### Computed values of band gaps in crystals that contain arsenic

VASP 6.6.1 was used with SCAN to calculate band gaps. The calculations cover 11 crystals that contain arsenic. The table below gives the results. The calculations start from structures that had already been relaxed with r2SCAN. The mean atomic mass is fixed by the composition. The calculations play no part in it.

| crystal | structure | mean atomic mass (u) | band gap (eV) |
|---|---|---|---|
| NbMoAs4 | Cm | 81 | 0.0 |
| InAs | rock salt | 95 | 0.0 |
| LiGa3As2Se2 | P-4m2 | 65 | 1.0 |
| K3Ag3As2 | R-3m | 74 | 1.3 |
| Ga3In2SbAs4 | I-4m2 | 86 | 0.0 |
| Ta3As5 | Pmmm | 115 | 0.0 |
| GaIn4Sb4As | Imm2 | 109 | 0.0 |
| AlGa2As2N | I-4m2 | 55 | 0.2 |
| GaAs | zinc blende | 72 | 0.7 |
| Ga3AlAs4 | P3m1 | 67 | 0.9 |
| ZnGeAsP | I2_12_12_1 | 61 | 1.1 |

The mean band gap is 0.0 eV for the 3 crystals that contain indium and 0.7 eV for all others. The mean atomic mass and the band gap mostly move in opposite directions. Where the mean atomic mass is higher, the band gap is usually smaller. Compare K3Ag3As2 with AlGa2As2N. The mean atomic mass is 74 u for K3Ag3As2 and 55 u for AlGa2As2N, so it is higher for K3Ag3As2. The band gap is 1.3 eV for K3Ag3As2 and 0.2 eV for AlGa2As2N, which is larger for K3Ag3As2.

Not all of these crystals are known to be makeable. Some exist only on paper, and calculations of this kind do not settle the question.